## Mean nearest-neighbour distance, band gap and electron affinity for a set of films with (110) faces that contain oxygen

For 11 films with (110) faces that contain oxygen we calculated the mean nearest-neighbour distance, band gap and electron affinity with PBEsol, using VASP, and collected the results in the table below.

```json
[
  {"crystal": "LuPO4(110)", "crystal structure": "I4_1/amd", "film": "4.8 Å", "mean nearest-neighbour distance (Å)": 1.66, "band gap (eV)": 4.35, "electron affinity (eV)": 3.2},
  {"crystal": "SiO2(110)", "crystal structure": "I-42d", "film": "5.3 Å", "mean nearest-neighbour distance (Å)": 1.63, "band gap (eV)": 4.10, "electron affinity (eV)": 3.4},
  {"crystal": "ZrO2(110)", "crystal structure": "–", "film": "7 Å, Zr at the surface", "mean nearest-neighbour distance (Å)": 2.00, "band gap (eV)": 3.24, "electron affinity (eV)": 2.7},
  {"crystal": "HfTiO4(110)", "crystal structure": "I4_1md", "film": "7.1 Å", "mean nearest-neighbour distance (Å)": 1.90, "band gap (eV)": 2.53, "electron affinity (eV)": 5.1},
  {"crystal": "MgO(110)", "crystal structure": "rock salt", "film": "13.4 Å", "mean nearest-neighbour distance (Å)": 2.06, "band gap (eV)": 2.15, "electron affinity (eV)": 2.5},
  {"crystal": "Ti2N2O(110)", "crystal structure": "Cmc2_1", "film": "15.4 Å", "mean nearest-neighbour distance (Å)": 1.83, "band gap (eV)": 2.10, "electron affinity (eV)": 2.6},
  {"crystal": "SnO2(110)", "crystal structure": "I4_1/amd", "film": "5.7 Å", "mean nearest-neighbour distance (Å)": 1.98, "band gap (eV)": 1.99, "electron affinity (eV)": 5.2},
  {"crystal": "Mg2ZnSnO4(110)", "crystal structure": "–", "film": "8 Å, Sn at the surface", "mean nearest-neighbour distance (Å)": 2.10, "band gap (eV)": 1.82, "electron affinity (eV)": 2.8},
  {"crystal": "Mg4ZnO5(110)", "crystal structure": "C2/m", "film": "5.6 Å", "mean nearest-neighbour distance (Å)": 1.93, "band gap (eV)": 1.43, "electron affinity (eV)": 3.4},
  {"crystal": "LiInO2(110)", "crystal structure": "I4_1/amd", "film": "4.6 Å", "mean nearest-neighbour distance (Å)": 2.02, "band gap (eV)": 1.09, "electron affinity (eV)": 4.0},
  {"crystal": "Zn3Se2O(110)", "crystal structure": "–", "film": "12 Å, O at the surface", "mean nearest-neighbour distance (Å)": 2.21, "band gap (eV)": 0.43, "electron affinity (eV)": 4.8}
]
```

The band gap ranges from 0.43 eV for Zn3Se2O(110) to 4.35 eV for LuPO4(110). Across the table, a larger mean nearest-neighbour distance tends to go with a smaller band gap. Compare MgO(110) with Mg4ZnO5(110). Although MgO(110) has the larger mean nearest-neighbour distance (2.06 Å, against 1.93 Å), its band gap of 2.15 eV is larger than the 1.43 eV of Mg4ZnO5(110). Compare ZrO2(110) with Ti2N2O(110) as well: ZrO2(110) has the larger mean nearest-neighbour distance of the two, 2.00 Å against 1.83 Å, and still its band gap, 3.24 eV, is larger than the 2.10 eV found for Ti2N2O(110). Compare ZrO2(110) and LiInO2(110). Their mean nearest-neighbour distances, 2.00 Å and 2.02 Å, are close, while their band gaps are not: 3.24 eV for ZrO2(110), 1.09 eV for LiInO2(110). The 3 crystals that contain zinc have a mean band gap of 1.23 eV. The others have a mean of 2.69 eV.